### Table of band gaps for crystals of space group Cm

The table below gives the band gaps of 12 crystals of space group Cm, calculated with LDA in GPAW. The geometries were taken from an earlier relaxation with r2SCAN. The mean atomic mass requires no calculation, being determined by the formula.

```
crystal,mean atomic mass (u),band gap (eV)
AlGa2In2AsP4,59,0.894
Hg2SeS,128,0.000
Ge2Bi2S5,80,0.508
TaNbAsP,95,0.000
NbWSi3Ge,72,0.000
Al5GaSb6,78,0.735
AlGa3InAs3P2,64,0.752
AlGa2In2As3P2,68,0.415
MgSnS3,48,0.759
TaNbO5,51,2.514
Ga5InSb4As2,92,0.000
B6AsN5,17,0.436
```

On the whole, a larger band gap goes with a lower mean atomic mass. One departure from the tendency involves AlGa2In2AsP4 and B6AsN5. Although AlGa2In2AsP4 has the larger band gap of the two, at 0.894 eV against 0.436 eV, its mean atomic mass of 59 u is higher than the 17 u of B6AsN5. The comparison of Ge2Bi2S5 with NbWSi3Ge gives a further exception. The band gap is 0.508 eV for Ge2Bi2S5 and 0.000 eV for NbWSi3Ge, so Ge2Bi2S5 has the larger band gap, yet its mean atomic mass of 80 u is higher than the value of 72 u for NbWSi3Ge.